**Density, band gap and lattice parameter a for a set of crystals of space group P31m**

I calculated the density, band gap and lattice parameter a of 13 crystals of space group P31m with r2SCAN+D3(BJ), using VASP 6.6.1, and collected the results in the table below.

| crystal | density (g/cm³) | band gap (eV) | a (Å) |
|---|---|---|---|
| Mg3ICl5 | 2.811 | 5.519 | 6.40 |
| Mg3I5Cl | 4.183 | 4.286 | 7.04 |
| Mg5ZnO6 | 3.364 | 3.723 | 5.65 |
| Mg6TeSe5 | 3.444 | 3.269 | 7.36 |
| Mg6Te5Se | 3.759 | 3.074 | 7.77 |
| Al3Ga3Sb2As3P | 4.563 | 1.237 | 7.04 |
| Sn3Se5S | 5.608 | 1.048 | 6.58 |
| Hf3Se5S | 7.201 | 0.914 | 6.45 |
| GeSn2Pb3P6 | 5.273 | 0.791 | 6.80 |
| SiGeBi2Te6 | 6.296 | 0.786 | 7.32 |
| Ge2SnPb3P6 | 5.257 | 0.595 | 6.69 |
| PtBi2 | 13.104 | 0.000 | 6.60 |
| PtPb2 | 13.320 | 0.000 | 6.58 |

I see a tendency for crystals with a larger band gap to have a lower density, with some exceptions. This does not hold for Hf3Se5S and Ge2SnPb3P6: Hf3Se5S has the larger band gap of the two, 0.914 eV against 0.595 eV, and still the higher density, 7.201 g/cm³ against 5.257 g/cm³. Averaged over the 5 crystals that contain magnesium, the density is 3.512 g/cm³. For the rest it is 7.578 g/cm³.